Calculated minimum direct gap and density of crystals of space group Pm

Calculated values of minimum direct gap and density are given below for 8 crystals of space group Pm. All were obtained with rev-vdW-DF2 using VASP.

```
crystal     minimum direct gap (eV)  density (g/cm³)
In2SeS                        0.461            4.967
PtSnSe2S2                     0.697            6.742
Ge8Te2Se5S                    0.636            5.375
Cr3WO12                       1.273            4.599
GeBiSbTe4                     0.313            6.795
Ga8Se7S                       0.740            4.838
Ge3PbS4                       1.197            5.179
Pb8TeSe5S2                    0.246            7.958
```

The density ranges from 4.599 g/cm³ for Cr3WO12 to 7.958 g/cm³ for Pb8TeSe5S2. Where the minimum direct gap is larger, the density is, as a rule, lower. An exception is formed by PtSnSe2S2 and In2SeS: the minimum direct gap of PtSnSe2S2 (0.697 eV) is larger than that of In2SeS (0.461 eV), yet its density (6.742 g/cm³) is higher than that of In2SeS (4.967 g/cm³).